## Calculated formation energy, density and volume per atom of crystals of space group Pmn2_1

For this exercise we take 14 crystals of space group Pmn2_1 and tabulate their formation energy, density and volume per atom, values that were calculated with PBEsol using VASP.

| crystal | formation energy (eV/atom) | density (g/cm³) | volume per atom (Å³) |
|---|---|---|---|
| GeSn2C | 0.54 | 6.259 | 21.4 |
| InCuAg2 | -0.01 | 9.964 | 16.4 |
| ZnNiAs2Te2 | -0.05 | 5.992 | 24.4 |
| Cu2PdSn | -0.23 | 10.104 | 14.5 |
| NbWTe4 | -0.29 | 8.666 | 25.1 |
| Ti2Ag2SiGe | -0.32 | 7.211 | 15.8 |
| CdAg2SnS4 | -0.35 | 5.021 | 23.8 |
| TiIrGe2 | -0.47 | 10.102 | 15.8 |
| Ir2SiGe | -0.52 | 13.657 | 14.7 |
| CoIrSi2 | -0.66 | 10.032 | 12.7 |
| TiAl2Pt | -0.72 | 8.218 | 15.0 |
| TiNbSe4 | -0.86 | 6.023 | 21.0 |
| Mg2TeSe | -1.01 | 3.589 | 29.5 |
| LaLu2YO6 | -3.58 | 8.070 | 13.9 |

The density ranges from 3.589 g/cm³ for Mg2TeSe up to 13.657 g/cm³ for Ir2SiGe. The density and the volume per atom tend to move in opposite directions: where the density is higher, the volume per atom is usually smaller.

A case that runs against it is TiIrGe2, whose density of 10.102 g/cm³ exceeds the 8.070 g/cm³ of LaLu2YO6, while its volume per atom of 15.8 Å³ is larger than the value for LaLu2YO6, 13.9 Å³. Although TiIrGe2 has the larger volume per atom, it is the denser of the two, and the reason lies in its heavier atoms: their mean mass is 96.3 u, against 67.4 u for LaLu2YO6. Since density is mean atomic mass divided by volume per atom, this difference in mass outweighs the difference in volume. The 3 crystals that contain iridium have a mean density of 11.264 g/cm³, while the others average 7.192 g/cm³.